I computed maximum atomic spin moment and density of states near the Fermi level for 7 point defects in crystals that contain chromium with LDA, using the unnamed plane-wave code. The results are in the table.

| crystal | crystal structure | defect | max. spin moment of an atom (μB) | DOS within 0.4 eV of the Fermi level (states/eV per atom) |
|---|---|---|---|---|
| Mn2CrGaN | Pmm2 | 25% Ti | 0.9 | 1.0 |
| Cr2Te3 | R-3 | Cr vacancy (8-fold site), cell of 29 atoms | 2.5 | 0.6 |
| Cr5Te8 | C2/m | Ti-doped, cell of 26 atoms | 2.6 | 0.5 |
| TaCr3CN3 | P3m1 | P-doped, cell of 32 atoms | 0.0 | 0.5 |
| CrW2MoN4 | P-3m1 | Ni-doped, cell of 32 atoms | 0.8 | 0.5 |
| Cr2CuSe4 | spinel | N interstitial, cell of 29 atoms | 2.5 | 0.4 |
| Ta3CrSe8 | – | As-doped, sheet, cell of 36 atoms | 1.6 | 0.4 |

The maximum atomic spin moment ranges from 0.0 μB for P-doped TaCr3CN3 to 2.6 μB for Ti-doped Cr5Te8. The maximum atomic spin moment and the density of states near the Fermi level show no clear connection here. 3 crystals contain nitrogen. Their maximum atomic spin moment averages 0.6 μB, against 2.3 μB for the remaining ones.